Crystals of two elements: densities of states near the Fermi level

This page collects calculated densities of states near the Fermi level for 18 crystals of two elements. The calculations used AM05 in VASP. Structure relaxation was done separately, with PBEsol. The mean atomic mass is not a calculated result. It follows from the formula.

| crystal | mean atomic mass (u) | DOS within 0.2 eV of the Fermi level (states/eV per atom) |
|---|---|---|
| WB4 (Immm) | 45 | 0.1 |
| TaSi2 (I4/mmm) | 79 | 0.3 |
| ZrGe (NiAs type) | 82 | 0.4 |
| AlGa (Cm) | 48 | 0.4 |
| WC (Cmcm) | 98 | 0.4 |
| NiCu4 (R-3m) | 63 | 0.5 |
| WPb2 (P6_222) | 199 | 0.6 |
| W2Mo3 (R-3m) | 131 | 0.8 |
| Ta4W3 (R-3m) | 182 | 0.9 |
| TiCu (P3m1) | 56 | 0.9 |
| CoCu (NiAs type) | 61 | 1.0 |
| ZrNi2 (cubic Laves) | 70 | 1.0 |
| Li2Cl3 (R-3c) | 24 | 1.1 |
| MnFe3 (P-6m2) | 56 | 1.2 |
| Mn3Ge (P6_3/mmc) | 59 | 1.3 |
| Ni7Au (Fm-3m) | 76 | 1.7 |
| CoNi (CsCl type) | 59 | 1.8 |
| YSc (WC type) | 67 | 2.0 |

The highest density of states near the Fermi level in the table belongs to YSc, at 2.0 states/eV per atom. The lowest belongs to WB4, at 0.1 states/eV per atom. The table shows no clear link between density of states near the Fermi level and mean atomic mass. Among the entries, 5 contain tungsten. Their density of states near the Fermi level averages 0.6 states/eV per atom, while the other crystals average 1.0 states/eV per atom.